We calculated the formation energy, mean nearest-neighbour distance and density of 17 crystals of three elements with r2SCAN in GPAW 26.7.0 and list the results below. Unlike the other columns, the mean atomic mass comes from the formula, not from the calculations.

| crystal | structure | formation energy (eV/atom) | mean nearest-neighbour distance (Å) | density (g/cm³) | mean atomic mass (u) |
|---|---|---|---|---|---|
| Na2IBr | P4/mmm | -1.7358 | 3.1127 | 3.5 | 63.20 |
| CaZn2O3 | I-4m2 | -2.0226 | 2.0275 | 4.5 | 36.47 |
| NbAl3C4 | Cmmm | 0.1437 | 2.1482 | 4.6 | 27.74 |
| Ga3AlAs4 | P-43m | -0.5004 | 2.4574 | 4.9 | 66.98 |
| Cs2PtBr6 | Fm-3m | -1.3651 | 2.7918 | 5.0 | 104.48 |
| TiGeO4 | Cmmm | -2.5479 | 1.9089 | 5.1 | 30.75 |
| Co3RuSi8 | Cmmm | -0.3434 | 2.3129 | 5.3 | 41.88 |
| Cu2GeSe3 | Cc | -0.2975 | 2.3872 | 5.6 | 72.77 |
| KZnBi | P4/nmm | -0.3531 | 3.0867 | 5.7 | 104.49 |
| Ag2HgI4 | I-4 | -0.4824 | 2.8533 | 5.7 | 131.99 |
| CsPbF3 | cubic perovskite | -2.6930 | 2.6135 | 5.8 | 79.42 |
| Al3Cu2Ag | P2/m | -0.0780 | 2.6168 | 6.1 | 52.65 |
| V6SiAs | Pm-3 | -0.5161 | 2.3897 | 6.5 | 51.08 |
| InTl3S4 | I422 | -0.2968 | 2.7692 | 6.8 | 107.03 |
| Cs3KAu4 | Im-3m | -0.3440 | 3.6482 | 6.8 | 153.21 |
| TiWSi2 | Pmm2 | -0.2570 | 2.6066 | 8.2 | 71.97 |
| LiGa2Ir | Heusler | -0.5397 | 2.6122 | 10.2 | 84.65 |

Crystals with a larger mean nearest-neighbour distance tend to have a higher mean atomic mass as well. The trend does not hold for Na2IBr relative to LiGa2Ir. The mean nearest-neighbour distance is larger for Na2IBr (3.1127 Å) than for LiGa2Ir (2.6122 Å), while the mean atomic mass is lower for Na2IBr (63.20 u) than for LiGa2Ir (84.65 u). Cs3KAu4 has the largest mean nearest-neighbour distance in the table, at 3.6482 Å, and TiGeO4 the smallest, at 1.9089 Å.